Table of gap between filled and empty levels and maximum atomic spin moment for point defects in crystals that contain sodium

Calculations with LDA in VASP gave the gap between filled and empty levels and maximum atomic spin moment listed here for 7 point defects in crystals that contain sodium. The geometries used here came from an earlier relaxation with PBE.

| crystal | crystal structure | defect | gap between filled and empty levels (eV) | max. spin moment of an atom (μB) |
|---|---|---|---|---|
| Na2ScPCO7 | P2_1/m | Ge-doped, cell of 48 atoms | 0.000 | 0.1 |
| NaTeH6O6F | R3 | H vacancy (site 1 of 2), cell of 29 atoms | 0.412 | 0.6 |
| KNaH2S2 | Pm | H vacancy (site 2 of 2), cell of 35 atoms | 0.000 | 0.4 |
| NaLi2PS4 | I-4 | As-doped, cell of 32 atoms | 0.213 | 0.3 |
| NaScCl4 | Pbcn | Se-doped, cell of 24 atoms | 0.282 | 0.5 |
| NaAuF4 | I4/mcm | F vacancy, cell of 23 atoms | 0.523 | 0.5 |
| NaYZnN2 | I4mm | Au-doped, cell of 25 atoms | 0.000 | 0.3 |

On the whole, the gap between filled and empty levels rose with the maximum atomic spin moment, though not in every case. The H vacancy in KNaH2S2 and As-doped NaLi2PS4 went against this. The H vacancy in KNaH2S2 had the larger maximum atomic spin moment, 0.4 μB against 0.3 μB, but its gap between filled and empty levels, 0.000 eV, was smaller than the 0.213 eV of As-doped NaLi2PS4.